Table of net spin moments per atom, calculated with r2SCAN+rVV10 in VASP, covering 13 crystals that contain oxygen. Geometries: taken from a prior relaxation with rev-vdW-DF2. Mean atomic mass comes straight from the formula, not from the calculations.

| crystal | structure | net moment per atom (μB) | mean atomic mass (u) |
|---|---|---|---|
| CdCu2PbO4 | P4mm | 0.035 | 64 |
| MnSeO4 | Cmcm | 0.833 | 33 |
| FeC2N2O2 | C2/m | 0.571 | 20 |
| CuGe2SnO5 | P3m1 | 0.027 | 45 |
| BiFeO3 | P4mm | 0.000 | 63 |
| CuPb3O4 | I4mm | 0.000 | 94 |
| ZnCuSn6O8 | I4mm | 0.059 | 61 |
| AlFeBi2O6 | Pmm2 | 0.500 | 60 |
| CoH2O2 | P-3m1 | 0.600 | 19 |
| MnSeO4 | Ama2 | 0.500 | 33 |
| AlCoAs2O6 | Pmm2 | 0.400 | 33 |
| TiBiO3 | P4mm | 0.155 | 61 |
| CuSn3O4 | Fmm2 | 0.000 | 60 |

Taking only the 5 crystals that contain copper gives a mean net spin moment per atom of 0.024 μB. All other entries give 0.445 μB. The mean atomic mass broadly runs against the net spin moment per atom: a larger net spin moment per atom usually comes with a lower mean atomic mass. Against the trend, CdCu2PbO4 has a mean atomic mass of 64 u, higher than the 60 u of CuSn3O4, even though its net spin moment per atom of 0.035 μB is larger than the 0.000 μB of CuSn3O4.

Bear in mind that some of these crystals exist only on paper. Calculations like these do not show whether they can be made.